**Crystals of three elements: band gaps**

For 9 crystals of three elements we calculated the band gaps with HSE06 in VASP 6.6.1. The values are set out in the following table. All structures were first relaxed at the PBEsol level. The mean atomic mass column comes from the formula alone and involves no calculation.

```
crystal  structure  mean atomic mass (u)  band gap (eV)
GeSnS2      P4/mmm                 63.86          0.000
Ca3GeS        Imma                 44.98          1.091
Sc4AlN5       Immm                 27.68          1.237
NbPO5         Pnma                 29.12          3.795
KHS         P2_1/m                 24.06          4.571
CdCO3         R-3c                 34.48          4.783
HfZnO3         R32                 58.37          5.178
LaScO3        Pnma                 46.37          5.904
SrCaF4      P4/mmm                 33.95          9.111
```

For band gap, the extremes are SrCaF4 at 9.111 eV and GeSnS2 at 0.000 eV, the former being the largest and the latter the smallest in the table. No clear trend links band gap with mean atomic mass across these crystals. The 3 crystals that contain sulfur have a mean band gap of 1.887 eV, against 5.001 eV for the remainder.